The following net spin moments per atom of 9 crystals that contain vanadium come from calculations I ran in FLEUR with PBE. The geometries come from a prior relaxation with PBEsol. The mean atomic mass needs no calculation. I derived it from the formula of each crystal.

```
crystal   structure  net moment per atom (μB)  mean atomic mass (u)
Ti3VO8         C2/m                      0.08                  26.9
TiVO4        P2_1/c                      0.17                  27.1
ZrV3O8         C2/m                      0.25                  31.0
HfV3O8         C2/m                      0.25                  38.3
Zr5VN6         C2/m                      0.13                  49.3
VFeNi6         Cmmm                      0.59                  57.4
V3PtSi4          Pm                      0.12                  57.5
V2Ge2Te5      P-3m1                      0.46                  98.3
Nb5VPt2       P-4m2                      0.05                 113.2
```

At the top end of net spin moment per atom is VFeNi6 with 0.59 μB. At the bottom end is Nb5VPt2 with 0.05 μB. The net spin moment per atom and the mean atomic mass do not follow each other in any clear way here.